Crystals of space group P-6m2 that contain chlorine, mean nearest-neighbour distance, maximum zone-centre phonon frequency without LO shift, minimum optical phonon frequency and density

Below are 7 crystals of space group P-6m2 that contain chlorine with their mean nearest-neighbour distance, maximum zone-centre phonon frequency without LO shift, minimum optical phonon frequency and density. I computed every value in MACE at the MACE-MPA-0 level.

| crystal | mean nearest-neighbour distance (Å) | max. phonon at Γ, no LO shift (cm⁻¹) | min. optical phonon at Γ (cm⁻¹) | density (g/cm³) |
|---|---|---|---|---|
| LiNbNCl | 2.31 | 606.97 | −34.0 | 4.9 |
| NaNbNCl | 2.40 | 591.78 | −109.1 | 4.8 |
| RbNbNCl | 2.48 | 582.15 | −156.8 | 5.2 |
| KNbNCl | 2.49 | 553.26 | −129.5 | 4.5 |
| Mn2PCl | 2.46 | 318.50 | 77.0 | 4.5 |
| K3BrCl2 | 3.25 | 188.64 | 53.1 | 2.1 |
| Cs3ICl2 | 3.60 | 148.10 | 24.2 | 3.4 |

The maximum zone-centre phonon frequency without LO shift ranges from 148.10 cm⁻¹ for Cs3ICl2 up to 606.97 cm⁻¹ for LiNbNCl. On the whole, a larger mean nearest-neighbour distance goes with a lower maximum zone-centre phonon frequency without LO shift in this table. Compare RbNbNCl with Mn2PCl. With 2.48 Å against 2.46 Å, RbNbNCl has a larger mean nearest-neighbour distance, yet its maximum zone-centre phonon frequency without LO shift of 582.15 cm⁻¹ is higher than the 318.50 cm⁻¹ of Mn2PCl. Although KNbNCl (2.49 Å) and Mn2PCl (2.46 Å) are close in mean nearest-neighbour distance, their maximum zone-centre phonon frequency without LO shift differs clearly, with 553.26 cm⁻¹ for KNbNCl against 318.50 cm⁻¹ for Mn2PCl.

I list imaginary phonon frequencies as negative numbers. Where one appears, the structure is not stable in the form given.